**Computed net spin moments per atom for a set of crystals that contain oxygen**

We begin with a table of 10 crystals that contain oxygen and their net spin moments per atom. The values come from calculations with LDA, carried out in SIESTA 5.4.2. The crystal structures were relaxed beforehand with r2SCAN, a different method from the one used for these values. Unlike the other columns, the mean atomic mass does not come from the calculations but from the formula of each crystal.

| crystal | structure | mean atomic mass (u) | net moment per atom (μB) |
|---|---|---|---|
| TiNbO4 | I-4m2 | 34 | 0.09 |
| V3WO8 | Cmmm | 39 | 0.40 |
| MnCO3 | R-3c | 23 | 0.00 |
| VMoO5 | P4/n | 32 | 0.10 |
| CaRhO3 | Cmcm | 38 | 0.12 |
| V2MnO4 | spinel | 32 | 0.15 |
| Zr3MoO8 | C222 | 41 | 0.16 |
| BaNi3O4 | Cmmm | 47 | 0.19 |
| BaMn3O4 | Cmmm | 46 | 1.38 |
| BaFeO3 | cubic perovskite | 48 | 0.71 |

If we compare the net spin moment per atom with the mean atomic mass, we see a general tendency for a larger net spin moment per atom to come with a higher mean atomic mass. V2MnO4 and TiNbO4 are one example that goes against this tendency. V2MnO4 has the larger net spin moment per atom (0.15 μB against 0.09 μB), but its mean atomic mass is lower: 32 u against 34 u. Among the crystals, 3 contain barium. Their mean net spin moment per atom is 0.76 μB, against 0.15 μB for the other crystals.